**Data brief on crystals of space group P31m that contain nitrogen: lattice parameter c and volume per atom**

The table holds calculated lattice parameter c and volume per atom for 10 crystals of space group P31m that contain nitrogen. All runs used MACE-MPA-0+D3(BJ) in MACE.

| crystal | c (Å) | volume per atom (Å³) |
|---|---|---|
| AlB5N6 | 4.29 | 6.4 |
| B6P5N | 5.17 | 10.8 |
| Al5InN6 | 5.11 | 11.2 |
| AlGa5N6 | 5.18 | 11.3 |
| ScAl2Ga3N6 | 5.16 | 11.5 |
| AlIn2Si3C3N3 | 5.27 | 11.7 |
| Al3GaIn2N6 | 5.34 | 12.2 |
| B6As5N | 5.43 | 12.5 |
| Ga6AsN5 | 5.38 | 13.0 |
| B6Sb5N | 5.79 | 15.7 |

- I see a tendency for a larger lattice parameter c to go with a larger volume per atom. It is not without exceptions.
- Compare B6P5N with Al5InN6: B6P5N has the larger lattice parameter c (5.17 Å versus 5.11 Å), but a volume per atom (10.8 Å³) that is smaller than that of Al5InN6 (11.2 Å³).
- Down the group, the lattice parameter c grows step by step: B6P5N 5.17 Å, B6As5N 5.43 Å, B6Sb5N 5.79 Å.
- The 6 crystals that contain aluminium have a mean lattice parameter c of 5.06 Å. The others average 5.44 Å.
- The largest lattice parameter c in the table belongs to B6Sb5N, at 5.79 Å, and the smallest to AlB5N6, at 4.29 Å.